# Maximum atomic spin moment and maximum gap near the Fermi level of point defects in crystals that contain copper

Maximum atomic spin moment and maximum gap near the Fermi level were calculated for 7 point defects in crystals that contain copper with r2SCAN in VASP 6.6.1 and are collected below. Input structures: relaxed with PBE.

| crystal | crystal structure | defect | max. spin moment of an atom (μB) | max. gap near the Fermi level (eV) |
|---|---|---|---|---|
| LaCuO2 | R-3m | 25% Zn | 0.1 | 2.0 |
| CaCu2O2 | I4_1/amd | 12.5% N | 0.2 | 1.3 |
| TaCu3S4 | P-43m | Cu-on-Ta antisite, cell of 32 atoms | 0.3 | 1.5 |
| AlInCu2O4 | Pnnm | In vacancy, cell of 31 atoms | 0.3 | 0.9 |
| InCuO2 | R-3m | In vacancy, cell of 27 atoms | 0.3 | 0.9 |
| ScInCu2O4 | P2/m | O interstitial, cell of 33 atoms | 0.4 | 0.7 |
| Cu2ZnSnS4 | I-4 | Nb-doped, cell of 32 atoms | 0.8 | 0.5 |

In most rows a larger maximum atomic spin moment goes with a smaller maximum gap near the Fermi level. Exception: the Cu-on-Ta antisite in TaCu3S4 has the larger maximum atomic spin moment (0.3 μB vs 0.2 μB for CaCu2O2 with 12.5% N), but its maximum gap near the Fermi level is larger (1.5 eV vs 1.3 eV).